For each of 11 crystals that contain sulfur, the table gives Young's modulus and mean nearest-neighbour distance. These are SevenNet-l3i5 results obtained with SevenNet.

\begin{tabular}{lrrr}
\hline
crystal & structure & Young's modulus (GPa) & mean nearest-neighbour distance (Å) \\
\hline
Hf2SN2 & P6\_3/mmc & 166.7 & 2.26 \\
MnCrS2 & P4/mmm & 90.7 & 2.52 \\
La4Se3SO4 & Cm & 85.4 & 2.38 \\
K2TaNbS6 & P4/mmm & 83.7 & 2.63 \\
AlW2Mo2S8 & Imm2 & 66.7 & 2.33 \\
RbLaSn2S6 & P4/mmm & 60.0 & 2.73 \\
CdCu2SiSe2S2 & Fmm2 & 58.5 & 2.30 \\
CaLi2ZrS4 & Pc & 54.9 & 2.58 \\
MgZnCdS2O & Cmc2\_1 & 53.2 & 2.25 \\
Mg2SeS & P3m1 & 47.4 & 2.51 \\
YGaCu2S4 & I-4 & 36.5 & 2.37 \\
\hline
\end{tabular}

Hf2SN2 has the highest Young's modulus in the table (166.7 GPa), YGaCu2S4 the lowest (36.5 GPa). Sorting by Young's modulus gives no clear pattern in mean nearest-neighbour distance.